## Table of density of states near the Fermi level and Fermi velocity for crystals that contain antimony

The table below gives calculated density of states near the Fermi level and Fermi velocity for 10 crystals that contain antimony, obtained with PBE as implemented in Elk. Before these calculations, all geometries had been optimised using PBEsol. Unlike the other columns, the mean atomic mass comes straight from the composition and involves no calculation of the crystal.

```json
[
  {"crystal": "TiSb", "structure": "NiAs type", "DOS within 0.2 eV of the Fermi level (states/eV per atom)": 0.900, "mean Fermi velocity (×10⁵ m/s)": 2.519, "mean atomic mass (u)": 85},
  {"crystal": "Ni3Sb", "structure": "Cu3Au type", "DOS within 0.2 eV of the Fermi level (states/eV per atom)": 0.878, "mean Fermi velocity (×10⁵ m/s)": 2.649, "mean atomic mass (u)": 74},
  {"crystal": "MoSb", "structure": "NiAs type", "DOS within 0.2 eV of the Fermi level (states/eV per atom)": 0.680, "mean Fermi velocity (×10⁵ m/s)": 3.906, "mean atomic mass (u)": 109},
  {"crystal": "CrSb", "structure": "NiAs type", "DOS within 0.2 eV of the Fermi level (states/eV per atom)": 0.579, "mean Fermi velocity (×10⁵ m/s)": 4.545, "mean atomic mass (u)": 87},
  {"crystal": "AlSb", "structure": "P6_3/mmc", "DOS within 0.2 eV of the Fermi level (states/eV per atom)": 0.596, "mean Fermi velocity (×10⁵ m/s)": 5.569, "mean atomic mass (u)": 74},
  {"crystal": "CuSbSe2", "structure": "R-3m", "DOS within 0.2 eV of the Fermi level (states/eV per atom)": 0.237, "mean Fermi velocity (×10⁵ m/s)": 6.288, "mean atomic mass (u)": 86},
  {"crystal": "InBSbAs", "structure": "Pmm2", "DOS within 0.2 eV of the Fermi level (states/eV per atom)": 0.460, "mean Fermi velocity (×10⁵ m/s)": 6.383, "mean atomic mass (u)": 81},
  {"crystal": "InBSbAs", "structure": "P3m1", "DOS within 0.2 eV of the Fermi level (states/eV per atom)": 0.407, "mean Fermi velocity (×10⁵ m/s)": 7.519, "mean atomic mass (u)": 81},
  {"crystal": "GaBSbAs", "structure": "P3m1", "DOS within 0.2 eV of the Fermi level (states/eV per atom)": 0.412, "mean Fermi velocity (×10⁵ m/s)": 8.307, "mean atomic mass (u)": 69},
  {"crystal": "Ir2Sb", "structure": "antifluorite", "DOS within 0.2 eV of the Fermi level (states/eV per atom)": 0.324, "mean Fermi velocity (×10⁵ m/s)": 9.959, "mean atomic mass (u)": 169}
]
```

There is a broad tendency for a higher Fermi velocity to go with a lower density of states near the Fermi level. One counter-example is GaBSbAs, whose Fermi velocity of 8.307 ×10⁵ m/s is higher than the 6.288 ×10⁵ m/s of CuSbSe2. Even so, its density of states near the Fermi level is higher, at 0.412 states/eV per atom compared with 0.237 states/eV per atom. Of the crystals listed, CuSbSe2 has the lowest density of states near the Fermi level (0.237 states/eV per atom) and TiSb the highest (0.900 states/eV per atom).